Calculated here with LDA in VASP 6.6.1: volume per atom and density of 11 crystals of three elements, one row per crystal. Mean atomic mass comes from the chemical formula, not from the calculations.

| crystal | structure | volume per atom (Å³) | density (g/cm³) | mean atomic mass (u) |
|---|---|---|---|---|
| Ta3Pt5W2 | P4/mmm | 15.34 | 20.414 | 189 |
| TaNbBi2 | Imm2 | 21.96 | 13.076 | 173 |
| InPt2As | Pmn2_1 | 17.45 | 13.793 | 145 |
| AgAuSn2 | Imm2 | 21.87 | 10.293 | 136 |
| RbLuCd6 | C2/m | 24.83 | 7.815 | 117 |
| Co3Ni3Pt2 | P-4m2 | 11.35 | 13.589 | 93 |
| TaVN2 | P4/mmm | 9.46 | 11.400 | 65 |
| Si5SnAs8 | Pm | 22.97 | 4.433 | 61 |
| WMoO5 | Amm2 | 12.89 | 6.621 | 51 |
| Zr3NbO8 | Pmm2 | 10.62 | 6.442 | 41 |
| KNO3 | Pnma | 13.93 | 2.410 | 20 |

Range of density: from 2.410 g/cm³ for KNO3 up to 20.414 g/cm³ for Ta3Pt5W2. As a rule, though with exceptions, the density is higher in crystals whose mean atomic mass is higher. Not every pair follows the tendency. The mean atomic mass of AgAuSn2 is higher than that of Co3Ni3Pt2 (136 u versus 93 u), while its density of 10.293 g/cm³ is lower than the 13.589 g/cm³ of Co3Ni3Pt2. For AgAuSn2 the atoms weigh more on average, yet the density is lower than for Co3Ni3Pt2. They take up more room: 21.87 Å³ per atom against 11.35 Å³. A further pair goes against the trend as well. Compared with TaVN2, RbLuCd6 has the higher mean atomic mass, 117 u against 65 u, but its density, at 7.815 g/cm³, is lower than the 11.400 g/cm³ of TaVN2. RbLuCd6 is less dense than TaVN2 even though its atoms are heavier. The reason is that they take up more room, 24.83 Å³ per atom against 9.46 Å³. Averaged over the 3 crystals that contain platinum, the density is 15.932 g/cm³. The remaining crystals average 7.811 g/cm³.